The table lists the basal-plane product of resistivity and mean free path, Drude plasma energy and density of 14 crystals that contain cobalt, calculated with PBEsol in VASP 6.6.1. Mean atomic mass comes from the formula alone, not from the calculations.

| crystal | structure | basal-plane product of resistivity and mean free path (×10⁻¹⁶ Ω m²) | mean atomic mass (u) | Drude plasma energy (eV) | density (g/cm³) |
|---|---|---|---|---|---|
| Al2Co | P-3m1 | 9.370 | 38 | 5.7 | 4.69 |
| AlCo2Si2 | P-3m1 | 12.028 | 40 | 4.5 | 5.54 |
| AlCo | CsCl type | 16.649 | 43 | 4.0 | 6.34 |
| Co2SiGe | P4/mmm | 10.376 | 55 | 5.1 | 8.09 |
| Al3CoNiIr | P4mm | 11.936 | 65 | 4.7 | 8.87 |
| FeCo2Ni | I4/mmm | 6.461 | 58 | 6.3 | 9.12 |
| CoCu | WC type | 5.341 | 61 | 6.4 | 9.32 |
| Al2CoIr | P4/mmm | 17.451 | 76 | 3.9 | 10.25 |
| Co2RuMo | P4/mmm | 10.024 | 79 | 5.1 | 10.86 |
| CoRh | R-3m | 3.956 | 81 | 7.7 | 11.01 |
| CoRu2 | P-3m1 | 5.387 | 87 | 6.7 | 11.60 |
| Co2NiIr | P4/mmm | 4.720 | 92 | 6.0 | 13.40 |
| AlCoIrW | P4mm | 13.897 | 115 | 4.5 | 14.70 |
| AlCoIr2 | P3m1 | 7.204 | 118 | 4.9 | 14.89 |

Crystals with a larger basal-plane product of resistivity and mean free path mostly have a lower Drude plasma energy. CoRu2 goes against this: its basal-plane product of resistivity and mean free path is larger than that of Co2NiIr (5.387 ×10⁻¹⁶ Ω m² against 4.720 ×10⁻¹⁶ Ω m²), yet its Drude plasma energy is higher (6.7 eV against 6.0 eV). The largest basal-plane product of resistivity and mean free path in the table belongs to Al2CoIr (17.451 ×10⁻¹⁶ Ω m²), the smallest to CoRh (3.956 ×10⁻¹⁶ Ω m²). The mean basal-plane product of resistivity and mean free path is 12.648 ×10⁻¹⁶ Ω m² among the 7 crystals that contain aluminium and 6.609 ×10⁻¹⁶ Ω m² among the rest.